## Crystals of space group R3m that contain sulfur compared by band gaps

We use FLEUR to calculate, with LDA (VWN), the band gaps of 10 crystals of space group R3m that contain sulfur. The table collects the results. The calculations start from crystal structures that r2SCAN+D3(BJ) has already relaxed. We obtain the mean atomic mass from the formula alone, not from the calculations.

| crystal | mean atomic mass (u) | band gap (eV) |
|---|---|---|
| Al2SeS | 41 | 1.2 |
| Ga2SeS | 63 | 1.0 |
| WS2 | 83 | 1.0 |
| Bi2TeSeS | 131 | 0.8 |
| MoS2 | 53 | 0.8 |
| BiSbS3 | 85 | 0.5 |
| In2SeS | 85 | 0.4 |
| TiS2 | 37 | 0.0 |
| NbS2 | 52 | 0.0 |
| InSbTe2S | 105 | 0.0 |

In the series Al2SeS 1.2 eV, Ga2SeS 1.0 eV, In2SeS 0.4 eV, one element moves down a group, and the band gap falls at each step. Knowing the mean atomic mass of a crystal in this table tells us little about its band gap. MoS2 and NbS2 have nearly the same mean atomic mass, 53 u and 52 u, yet their band gap differs clearly: 0.8 eV against 0.0 eV.